**Computed values of defect formation energy and gap between filled and empty levels, point defects in crystals that contain oxygen**

This table holds the calculated defect formation energy and gap between filled and empty levels of 16 point defects in crystals that contain oxygen. The calculations were done in the unnamed code at the r2SCAN level.

```
crystal      crystal structure                                                                       defect  defect formation energy (eV)  gap between filled and empty levels (eV)
Mg2Zn3O5                   R3m                                            Mg interstitial, cell of 31 atoms                           0.8                                     0.889
InCu7O4                   C2/m                                            In interstitial, cell of 37 atoms                           1.2                                     0.000
InHO2                   Pmn2_1                                             H interstitial, cell of 33 atoms                           1.4                                     0.000
ZrHfGe2O8                  I-4                                            Li interstitial, cell of 25 atoms                           1.7                                     0.000
SiGeSnO6                    P1                                    O vacancy (site 6 of 6), cell of 26 atoms                           3.8                                     3.528
SrRuTeO6                  P312                                            Te interstitial, cell of 28 atoms                           4.1                                     0.217
Mg2V2O7                   C2/m                                    O vacancy (4-fold site), cell of 32 atoms                           4.4                                     0.319
Si2GeSnO8                 Imm2                                    O vacancy (site 3 of 4), cell of 35 atoms                           5.2                                     2.678
InGaZnO4                   R3m  In interstitial, +0.8% biaxial strain in the (0001) plane, cell of 29 atoms                           5.4                                     0.000
MgZnO2                    R-3m                                                  O vacancy, cell of 63 atoms                           5.6                                     2.397
Al3GaO6                     Cm                                    O vacancy (site 2 of 6), cell of 29 atoms                           6.4                                     3.557
Ba3MgTaNbO9               P3m1                                   Ba vacancy (site 3 of 3), cell of 29 atoms                           9.8                                     0.000
TaGa2SbO8                 Cmmm                                                 Ga vacancy, cell of 23 atoms                          10.7                                     0.578
CaGe2O5                    P-1                                   Ge vacancy (site 3 of 3), cell of 31 atoms                          11.9                                     0.000
Y2Sc4O9                     R3                                   Sc vacancy (5-fold site), cell of 59 atoms                          12.1                                     0.750
HfZn2SnO6                   R3                                                 Hf vacancy, cell of 39 atoms                          17.1                                     0.000
```

In this table, the defect formation energy and the gap between filled and empty levels show no clear relation. Splitting the table helps here: the 3 crystals that contain tin have an average gap between filled and empty levels of 2.069 eV, the other crystals one of 0.670 eV.

All defects here are neutral. Their energies refer to atoms exchanged with the pure elements.